Using PBEsol in VASP, we obtained the Poisson's ratio, maximum zone-centre phonon frequency without LO shift and Grüneisen parameter of 11 crystals of space group P4/mmm. The table shows them.

| crystal | Poisson's ratio | max. phonon at Γ, no LO shift (cm⁻¹) | Grüneisen parameter at 300 K |
|---|---|---|---|
| Hg2Pd | 0.360 | 180.1 | 1.6 |
| PtWMo2 | 0.311 | 234.2 | 2.4 |
| AlCoCu2 | 0.305 | 326.6 | 1.9 |
| Cd3SnS4 | 0.305 | 257.3 | 2.2 |
| TaPt | 0.295 | 162.6 | 2.3 |
| CaLa | 0.290 | 152.2 | 0.4 |
| Al2NiRu | 0.262 | 386.2 | 1.8 |
| K2NiCl4 | 0.248 | 371.1 | 1.4 |
| K2HF | 0.238 | 653.8 | 1.5 |
| HfTaC2 | 0.209 | 646.6 | 1.8 |
| TiNbC2 | 0.200 | 620.8 | 1.7 |

Poisson's ratio and maximum zone-centre phonon frequency without LO shift mostly run in opposite directions. A higher Poisson's ratio usually comes with a lower maximum zone-centre phonon frequency without LO shift. Compare PtWMo2 with CaLa. The Poisson's ratio of PtWMo2 is higher, at 0.311 against 0.290. But its maximum zone-centre phonon frequency without LO shift is higher, at 234.2 cm⁻¹ against 152.2 cm⁻¹. The highest maximum zone-centre phonon frequency without LO shift in the table belongs to K2HF (653.8 cm⁻¹). The lowest maximum zone-centre phonon frequency without LO shift belongs to CaLa (152.2 cm⁻¹).